### Work function and density of states near the Fermi level across films with (0001) faces

Calculated values of the work function and density of states near the Fermi level are reported here for 17 films with (0001) faces. All calculations used PBEsol as implemented in VASP.

```
crystal          crystal structure                     film  work function (eV)  DOS within 0.2 eV of the Fermi level (states/eV per atom)
Ag(0001)                      R-3m                   14.0 Å                4.55                                                       0.30
TaSiAs(0001)                     –   9 Å, As at the surface                4.47                                                       0.33
GaIn2Ni2(0001)                   –  10 Å, Ga at the surface                4.62                                                       0.42
NiSi2(0001)              CdI2 type                   10.6 Å                5.42                                                       0.47
Ga2Pt2Ge(0001)                   –  10 Å, Ge at the surface                4.54                                                       0.48
Al(0001)                  P6_3/mmc                   11.8 Å                4.12                                                       0.48
Li2Mn(0001)                      –  15 Å, Mn at the surface                3.70                                                       0.69
CrWSn4(0001)                     –   10 Å, W at the surface                4.34                                                       0.71
Fe2O3(0001)                   R-3c                    8.8 Å                3.78                                                       0.78
CrSn2(0001)                 P6_222                   12.4 Å                4.19                                                       0.78
Co(0001)                       hcp                    9.9 Å                5.11                                                       0.95
Ti3Mn3Sn2(0001)                  –   8 Å, Ti at the surface                4.37                                                       0.95
Ru(0001)                       hcp                    8.5 Å                5.13                                                       1.20
NiAgAu(0001)                     –  14 Å, Ni at the surface                4.92                                                       1.30
CoIr2(0001)              CdI2 type                   12.7 Å                5.56                                                       1.30
Ti(0001)                       hcp                    6.9 Å                4.55                                                       2.06
Y(0001)                        hcp                   11.1 Å                3.32                                                       2.44
```

Within this set, the work function shows no consistent dependence on the density of states near the Fermi level.